## Films with (110) faces: density of states near the Fermi level and work function

For 16 films with (110) faces I computed the density of states near the Fermi level and work function using PBE as implemented in VASP. The values are collected below. The geometries come from an earlier relaxation with PBEsol.

```json
[
  {"crystal": "Pt2SiGe(110)", "crystal structure": "P4mm", "film": "7.3 Å", "DOS within 0.2 eV of the Fermi level (states/eV per atom)": 0.27, "work function (eV)": 4.924},
  {"crystal": "AlCo(110)", "crystal structure": "CsCl type", "film": "10.0 Å", "DOS within 0.2 eV of the Fermi level (states/eV per atom)": 0.59, "work function (eV)": 4.851},
  {"crystal": "WSi2(110)", "crystal structure": "I4/mmm", "film": "11.3 Å", "DOS within 0.2 eV of the Fermi level (states/eV per atom)": 0.48, "work function (eV)": 4.294},
  {"crystal": "NaPb(110)", "crystal structure": "P4/mmm", "film": "11.9 Å", "DOS within 0.2 eV of the Fermi level (states/eV per atom)": 0.42, "work function (eV)": 3.138},
  {"crystal": "Li2GaPt(110)", "crystal structure": "F-43m", "film": "6.3 Å", "DOS within 0.2 eV of the Fermi level (states/eV per atom)": 0.43, "work function (eV)": 3.676},
  {"crystal": "TaAlRu2(110)", "crystal structure": "P4/mmm", "film": "8.7 Å", "DOS within 0.2 eV of the Fermi level (states/eV per atom)": 0.58, "work function (eV)": 4.639},
  {"crystal": "TiAl2Ag(110)", "crystal structure": "P4/mmm", "film": "6.1 Å", "DOS within 0.2 eV of the Fermi level (states/eV per atom)": 0.90, "work function (eV)": 4.198},
  {"crystal": "Zr2CO(110)", "crystal structure": "P4/mmm", "film": "6.9 Å", "DOS within 0.2 eV of the Fermi level (states/eV per atom)": 0.39, "work function (eV)": 2.638},
  {"crystal": "TiC(110)", "crystal structure": "rock salt", "film": "4.6 Å", "DOS within 0.2 eV of the Fermi level (states/eV per atom)": 0.50, "work function (eV)": 4.005},
  {"crystal": "NbC(110)", "crystal structure": "zinc blende", "film": "6.8 Å", "DOS within 0.2 eV of the Fermi level (states/eV per atom)": 0.31, "work function (eV)": 3.926},
  {"crystal": "ScAlAg2(110)", "crystal structure": "Heusler", "film": "9.2 Å", "DOS within 0.2 eV of the Fermi level (states/eV per atom)": 0.56, "work function (eV)": 4.011},
  {"crystal": "MnPtAs(110)", "crystal structure": "half-Heusler", "film": "10.5 Å", "DOS within 0.2 eV of the Fermi level (states/eV per atom)": 0.38, "work function (eV)": 4.566},
  {"crystal": "MgNi(110)", "crystal structure": "CsCl type", "film": "6.4 Å", "DOS within 0.2 eV of the Fermi level (states/eV per atom)": 0.52, "work function (eV)": 4.105},
  {"crystal": "Li3Au(110)", "crystal structure": "Fm-3m", "film": "8.8 Å", "DOS within 0.2 eV of the Fermi level (states/eV per atom)": 0.39, "work function (eV)": 3.159},
  {"crystal": "NiPdSi2(110)", "crystal structure": "Pmc2_1", "film": "8.8 Å", "DOS within 0.2 eV of the Fermi level (states/eV per atom)": 0.38, "work function (eV)": 4.684},
  {"crystal": "CaLaCd2(110)", "crystal structure": "Heusler", "film": "8.1 Å", "DOS within 0.2 eV of the Fermi level (states/eV per atom)": 1.01, "work function (eV)": 3.203}
]
```

In this set the work function is smallest for Zr2CO(110) (2.638 eV) and largest for Pt2SiGe(110) (4.924 eV). The work function and the density of states near the Fermi level appear unrelated here.